The 11 crystals that contain silicon in the table are listed with their band gap and mean nearest-neighbour distance. These were obtained from calculations with RPBE in GPAW 26.7.0. Unlike the other columns, the mean atomic mass is fixed by the chemical formula.

| crystal | structure | mean atomic mass (u) | band gap (eV) | mean nearest-neighbour distance (Å) |
|---|---|---|---|---|
| Y2Re4Si2BC | C2/m | 100 | 0.0 | 2.242 |
| Si3Sn | P-4m2 | 51 | 0.3 | 2.472 |
| HfCoSi | half-Heusler | 89 | 0.0 | 2.528 |
| SiC | Pmma | 20 | 0.0 | 1.774 |
| SiGe3O8 | Pmmm | 31 | 1.6 | 1.878 |
| Si5PbC6 | P31m | 35 | 2.0 | 1.935 |
| Si5C | P3m1 | 25 | 0.0 | 2.154 |
| YRe2SiC | Cmcm | 100 | 0.0 | 2.216 |
| Mg2TiSiO6 | R3 | 22 | 3.3 | 1.890 |
| SiSn | P-3m1 | 73 | 0.0 | 2.594 |
| LaPd2Si2 | I4/mmm | 82 | 0.0 | 2.643 |

A higher mean atomic mass generally goes with a larger mean nearest-neighbour distance. An exception: YRe2SiC, with a higher mean atomic mass than SiSn (100 u against 73 u), has a mean nearest-neighbour distance of 2.216 Å, which is smaller than the 2.594 Å of SiSn.

Band gaps calculated with RPBE are usually smaller than measured ones.